**Crystals of space group Pm-3m and their density, mean nearest-neighbour distance and net spin moment per atom**

Below are 9 crystals of space group Pm-3m. The columns give their density, mean nearest-neighbour distance and net spin moment per atom. These values come from PBEsol calculations in VASP 6.6.1.

```
crystal,density (g/cm³),mean nearest-neighbour distance (Å),net moment per atom (μB)
Mg3VO4,4.2,2.11,0.0
MgNi3O4,6.2,2.07,0.0
TiFe3N,7.5,2.00,0.2
ZnNi3O4,7.1,2.08,0.4
VGaCo2,8.6,2.44,0.5
AlFe3C,6.7,2.01,0.6
Mn3ZnN,7.8,2.02,0.8
Fe3ReN,11.8,2.02,0.9
MnNi2Sb,8.8,2.52,1.1
```

3 crystals contain oxygen. Their mean net spin moment per atom is 0.1 μB. The mean for the others is 0.7 μB. The net spin moment per atom mostly grows with the density. A few crystals may break this pattern. TiFe3N and AlFe3C go against this tendency. TiFe3N has the higher density, 7.5 g/cm³ against 6.7 g/cm³. Yet its net spin moment per atom is smaller, 0.2 μB against 0.6 μB.